## Computed formation energy and volume per atom of crystals that contain silicon

We compute the formation energy and volume per atom of 8 crystals that contain silicon with r2SCAN, using the unnamed code, and collect the results in the table. Unlike the other columns, the mean atomic mass depends only on the formula.

| crystal | formation energy (eV/atom) | volume per atom (Å³) | mean atomic mass (u) |
|---|---|---|---|
| Sr3CaSi8 (R32) | -0.412 | 22.859 | 44.0 |
| Y2AlSi2 (Immm) | -0.792 | 20.370 | 52.2 |
| SnSiO4 (Pc) | -2.211 | 16.463 | 35.1 |
| HfSi2 (Immm) | -0.288 | 15.876 | 78.2 |
| Ni2Ir2SiGe (P4mm) | -0.313 | 12.698 | 100.4 |
| Ni3IrSi4 (Pmc2_1) | -0.543 | 12.587 | 60.1 |
| TaNi6Si4 (P-6m2) | -0.515 | 11.704 | 58.7 |
| CoNiSi2 (Pmn2_1) | -0.457 | 11.687 | 43.4 |

We find no clear link between the volume per atom and the mean atomic mass in this set. For the 4 crystals that contain nickel, the mean volume per atom is 12.169 Å³, while the remaining crystals average 18.892 Å³.